# A table of crystals that contain oxygen with their mean nearest-neighbour distance and longitudinal speed of sound

We consider 9 crystals that contain oxygen. Their mean nearest-neighbour distance and longitudinal speed of sound, given in the table, are results of MACE-MPA-0+D3(BJ) calculations carried out in MACE 0.3.16.

| crystal | structure | mean nearest-neighbour distance (Å) | longitudinal speed of sound (km/s) |
|---|---|---|---|
| TiSi2GeN4O2 | P1 | 1.705 | 5.95 |
| ScAlO3 | Cm | 1.882 | 7.94 |
| Zn2Al3GaO8 | Cm | 1.906 | 7.66 |
| La4SeSO12 | C2 | 1.936 | 5.45 |
| ZnO | wurtzite | 1.989 | 5.89 |
| HfSnO4 | Pmn2_1 | 2.079 | 6.37 |
| NaLiTa2O6 | Fm-3m | 2.141 | 7.10 |
| Sr2ZrHfO6 | P4/m | 2.190 | 6.61 |
| NaTaSO2 | P4/mmm | 2.239 | 6.58 |

No clear tendency links the mean nearest-neighbour distance with the longitudinal speed of sound in this set of crystals. The mean nearest-neighbour distance is largest for NaTaSO2, which reaches 2.239 Å, and smallest for TiSi2GeN4O2, which has 1.705 Å.